**Calculated density of states near the Fermi level and work function of films that contain ruthenium**

Here you find 7 films that contain ruthenium with their density of states near the Fermi level and work function, all calculated with PBEsol using Quantum ESPRESSO 7.5. For the structures themselves I relied on a prior relaxation with PBE.

\begin{tabular}{lrrrr}
\hline
crystal & crystal structure & film & DOS within 0.2 eV of the Fermi level (states/eV per atom) & work function (eV) \\
\hline
IrRu(11-20) & R-3m & 9.5 Å & 1.29 & 4.9 \\
Fe3Ni5Ru2(101) & – & 10 Å, Ru at the surface & 1.09 & 5.3 \\
Ir2Ru(0001) & CdI2 type & 20.1 Å & 1.02 & 5.4 \\
LaRu2P2(101) & I4/mmm & 11.4 Å & 0.70 & 4.7 \\
Ru2AsP(010) & Pmc2\_1 & 19.4 Å & 0.54 & 4.3 \\
Mg3Ru2(001) & P4\_132 & 7.0 Å & 0.53 & 3.9 \\
Al4CuRu(100) & I422 & 12.0 Å & 0.51 & 4.2 \\
\hline
\end{tabular}

The density of states near the Fermi level ranges from 0.51 states/eV per atom for Al4CuRu(100) up to 1.29 states/eV per atom for IrRu(11-20). I see a tendency for work function and density of states near the Fermi level to go up together, with some exceptions. There are exceptions, such as Ir2Ru(0001) and IrRu(11-20): Ir2Ru(0001) has the larger work function (5.4 eV against 4.9 eV), yet its density of states near the Fermi level is lower (1.02 states/eV per atom against 1.29 states/eV per atom).